For 9 crystals of space group Cmmm I have put together the net spin moments per atom below. None of these numbers are measured. They come from PBE calculations run in Quantum ESPRESSO. Unlike the other columns, the mean atomic mass is simply worked out from the formula and is not a computed result.

```
crystal     mean atomic mass (u)  net moment per atom (μB)
RuOs                      145.65                       0.5
Fe5Pt                      79.05                       2.3
Al2CoNiRu2                 62.29                       0.2
Fe5Co3                     57.00                       2.3
TaCrS2O2                   54.84                       0.5
TaV2MoO8                   42.23                       0.4
MnCoCl2F2                  37.13                       0.3
CrMoO4                     35.32                       0.0
MnSiO4                     24.50                       0.0
```

Averaged over the 4 crystals that contain oxygen, the net spin moment per atom is 0.2 μB. For the remaining crystals the mean is 1.1 μB. As a rough guide, the crystals whose mean atomic mass is higher are mostly also the ones whose net spin moment per atom is larger. The tendency does not hold for RuOs and Fe5Co3. Although RuOs has a higher mean atomic mass (145.65 u against 57.00 u), its net spin moment per atom (0.5 μB) is smaller than that of Fe5Co3 (2.3 μB).